**Table of change in volume per atom and distance to the site's neighbours: point defects in crystals that contain arsenic**

Below are calculated values of the change in volume per atom and distance to the site's neighbours for 7 point defects in crystals that contain arsenic. The method throughout was GFN1-xTB, run in tblite 0.8.0.

| crystal | crystal structure | defect | change in volume (%) | mean distance to neighbours (Å) |
|---|---|---|---|---|
| Ga3InAs4 | P3m1 | P-doped, cell of 48 atoms | -0.243 | 2.450 |
| Al7GaAs8 | P-4m2 | Pb-doped, cell of 32 atoms | 2.919 | 2.804 |
| Al2AsP | P3m1 | S-doped, cell of 48 atoms | 1.170 | 2.432 |
| In3AsP2 | P3m1 | 8.33% Zn | -0.586 | 2.525 |
| In2AsP | P-4m2 | C-doped, cell of 32 atoms | -3.115 | 2.265 |
| InAs | zinc blende | 12.5% Mg | -2.951 | 2.487 |
| Al3Ga2InAs6 | P3m1 | 16.7% C | -8.467 | 2.213 |

There is a general tendency in the table for a larger change in volume per atom to go with a larger distance to the site's neighbours, although it does not hold for every pair. S-doped Al2AsP goes against this: its change in volume per atom is larger than that of In3AsP2 with 8.33% Zn (1.170 % against -0.586 %), yet its distance to the site's neighbours is smaller (2.432 Å against 2.525 Å). The distance to the site's neighbours is largest for Pb-doped Al7GaAs8 (2.804 Å) and smallest for Al3Ga2InAs6 with 16.7% C (2.213 Å).